Maximum gap near the Fermi level and substitution energy of indium-doped crystals that contain oxygen

What follows are calculated maximum gap near the Fermi level and substitution energy for 11 indium-doped crystals that contain oxygen. I did the calculations in VASP 6.6.1 at the PBEsol level.

| crystal | crystal structure | defect | max. gap near the Fermi level (eV) | substitution energy (eV) |
|---|---|---|---|---|
| ZnCdSnO4 | Imma | In-doped, cell of 28 atoms | 0.5 | 1.620 |
| Cd2SnO4 | Pbam | In-doped, cell of 28 atoms | 0.6 | 2.258 |
| RbKSn2O3 | R-3m | In-doped, cell of 28 atoms | 0.7 | 1.173 |
| GeSn3O8 | Cmmm | In-doped, cell of 24 atoms | 1.0 | 2.158 |
| TiGeO4 | Cmmm | In-doped, cell of 24 atoms | 1.5 | 2.352 |
| HfSn3O8 | P2/m | In-doped, cell of 24 atoms | 1.8 | 2.312 |
| YZnGaO4 | R3m | In-doped, cell of 28 atoms | 2.1 | 0.953 |
| La2Ti2O7 | Cmc2_1 | In-doped, cell of 44 atoms | 2.5 | 7.107 |
| Ti4Bi2O11 | C2/m | In-doped, cell of 34 atoms | 2.5 | 6.735 |
| MgO | wurtzite | In-doped, cell of 36 atoms | 2.7 | 3.924 |
| Y2AlGaO6 | R3 | In-doped, cell of 40 atoms | 3.6 | 4.665 |

There is a loose tendency for crystals with a larger maximum gap near the Fermi level to have a higher substitution energy too. Compare In-doped YZnGaO4 with In-doped Cd2SnO4. The maximum gap near the Fermi level of In-doped YZnGaO4 is 2.1 eV, that of In-doped Cd2SnO4 0.6 eV, but the substitution energy of In-doped YZnGaO4, 0.953 eV, is lower than that of In-doped Cd2SnO4, 2.258 eV. In-doped Y2AlGaO6 is another exception: its maximum gap near the Fermi level is larger than that of In-doped La2Ti2O7 (3.6 eV against 2.5 eV), yet its substitution energy is lower (4.665 eV against 7.107 eV). Split by whether they contain tin, the crystals give mean maximum gaps near the Fermi level of 0.9 eV (those 5) and 2.5 eV (the rest). The defects are neutral, and their energies are for atoms exchanged with the pure elements.